The ionisation energy and minimum direct gap listed here for 11 sheets that contain bromine are calculated values (HSE06@PBE, GPAW 26.7.0). Relaxation of the structures had been done earlier, with r2SCAN+D3(BJ).

| crystal | form | ionisation energy (eV) | minimum direct gap (eV) |
|---|---|---|---|
| AuBr | 2 layers | 5.7 | 2.636 |
| NbSeSBr2 | 2 layers | 5.8 | 1.928 |
| Nb2SeS3Br4 | 3 layers | 5.8 | 2.120 |
| NbS2Br2 | single layer | 6.0 | 2.577 |
| IrBr3 | single layer | 6.6 | 3.153 |
| ZrBrN | 2 layers | 7.0 | 3.135 |
| ZrPbBr6 | single layer | 7.5 | 4.030 |
| BiBr3 | 2 layers | 7.6 | 3.673 |
| CdGeBr6 | single layer | 7.7 | 2.614 |
| CdBr2 | 5 layers | 8.0 | 3.995 |
| Cd3Br4Cl2 | 2 layers | 8.1 | 4.418 |

The minimum direct gap is largest for Cd3Br4Cl2 (4.418 eV) and smallest for NbSeSBr2 (1.928 eV). Sorting by ionisation energy roughly sorts by minimum direct gap as well, with larger minimum direct gaps mostly among crystals of higher ionisation energy. An exception: CdGeBr6 has a higher ionisation energy than IrBr3 (7.7 eV against 6.6 eV), yet its minimum direct gap is smaller (2.614 eV against 3.153 eV). Averaged over the 3 crystals that contain niobium, the minimum direct gap is 2.208 eV, against 3.457 eV for the rest.